Below are calculated values of the bulk modulus, minimum optical phonon frequency and Young's modulus for 11 crystals that contain mercury, obtained with PET-MAD-S 1.6+D3(BJ) in UPET.

```
crystal         structure  bulk modulus (GPa)  min. optical phonon at Γ (cm⁻¹)  Young's modulus (GPa)
Hg7Se3S4              R3m                52.5                               13                  33.87
Hg4Te3Se              R3m                42.3                               12                  27.99
LiHgP        half-Heusler                59.6                              153                  84.82
Cd3HgSe2S2           Pmm2                55.5                               22                  37.87
Cd3Hg2Se2S3           R3m                55.8                               16                  36.30
Be3HgSe2S2           Pmm2                78.3                               28                 101.18
Zn4HgTe5             Imm2                47.6                               28                  55.68
Mg2HgTe2Se           Imm2                40.9                               24                  35.06
Cd4HgS5              Imm2                61.1                               21                  36.24
Hg6Te4SeS            C222                44.2                               15                  32.16
CdHg4TeSe4           Imm2                46.8                               20                  34.59
```

The Young's modulus and the bulk modulus broadly rise together: a higher Young's modulus usually comes with a higher bulk modulus. Zn4HgTe5 and Cd4HgS5 go against this tendency: with a Young's modulus of 55.68 GPa, Zn4HgTe5 exceeds Cd4HgS5 (36.24 GPa) in this respect, yet its bulk modulus, 47.6 GPa, is lower than that of Cd4HgS5, 61.1 GPa.

Of all the crystals listed, Be3HgSe2S2 has the highest bulk modulus (78.3 GPa) and Mg2HgTe2Se the lowest (40.9 GPa). Taken as a group, the 5 crystals that contain tellurium average 44.4 GPa in bulk modulus, against 60.5 GPa for all other entries.